The table below lists the effective hole mass and lattice parameter c of 7 crystals of space group C2 that contain sulfur. All values were calculated with PBE+D3 in CP2K.

```
crystal     hole mass (mₑ)   c (Å)
Zn6TeSe3S2            0.27   8.003
SiS2                  1.29   8.126
Zn6Te2Se3S            0.24   8.186
Hg3SeS2               1.22   9.633
As4S3O3               1.68  10.441
Bi4S3O3               0.47  11.022
Sb4S3O3               0.91  11.141
```

Knowing the lattice parameter c of a crystal in this table says little about its effective hole mass. The series As4S3O3 10.441 Å, Sb4S3O3 11.141 Å, Bi4S3O3 11.022 Å replaces one element by the next one down its group. The lattice parameter c does not change in a single direction along it. The mean lattice parameter c is 10.868 Å for the 3 crystals that contain oxygen, and 8.487 Å for all the others. SiS2 and Zn6Te2Se3S have nearly the same lattice parameter c (8.126 Å and 8.186 Å), yet their values of effective hole mass differ clearly: 1.29 mₑ and 0.24 mₑ.